**Point defects in crystals that contain titanium: maximum gap near the Fermi level, distance to the site's neighbours and substitution energy**

For 10 point defects in crystals that contain titanium, the table gives the maximum gap near the Fermi level, distance to the site's neighbours and substitution energy, as calculated with PBE in VASP.

```
crystal     crystal structure                                                            defect  max. gap near the Fermi level (eV)  mean distance to neighbours (Å)  substitution energy (eV)
TiFeO3                    R3c                                        Pb-doped, cell of 40 atoms                                0.66                           2.4182                      5.90
ZrHf2TiO8                 I-4                                        Cu-doped, cell of 48 atoms                                2.55                           1.8927                     10.15
TiO2                 P4_2/mnm                                        Nb-doped, cell of 24 atoms                                1.96                           1.9970                      1.18
Ba2TiSnO6                P4mm                                         N-doped, cell of 40 atoms                                1.75                           2.1212                      5.14
Sr2HfTiO6                I4/m                                        Pb-doped, cell of 30 atoms                                2.61                           2.8729                      4.18
Li4TiO4                  Cmcm                                        Sc-doped, cell of 36 atoms                                4.37                           1.9856                      2.87
TiSiC2                   P3m1                                         P-doped, cell of 48 atoms                                0.31                           2.3968                     -0.11
SrTiO3                 P4/mmm  Y-doped, +1% biaxial strain in the (001) plane, cell of 30 atoms                                2.02                           2.7305                     -0.27
TiSiO4                   Cmmm                                         V-doped, cell of 24 atoms                                0.39                           1.9358                      1.94
Ba2SrTi3O9               Amm2                                        Sc-doped, cell of 30 atoms                                2.29                           2.1142                      1.34
```

There is no clear relation between the maximum gap near the Fermi level and the substitution energy of these crystals. The largest maximum gap near the Fermi level belongs to Sc-doped Li4TiO4, at 4.37 eV. The smallest belongs to P-doped TiSiC2, at 0.31 eV. The energies below are for neutral defects, with the pure elements as the source and sink of exchanged atoms.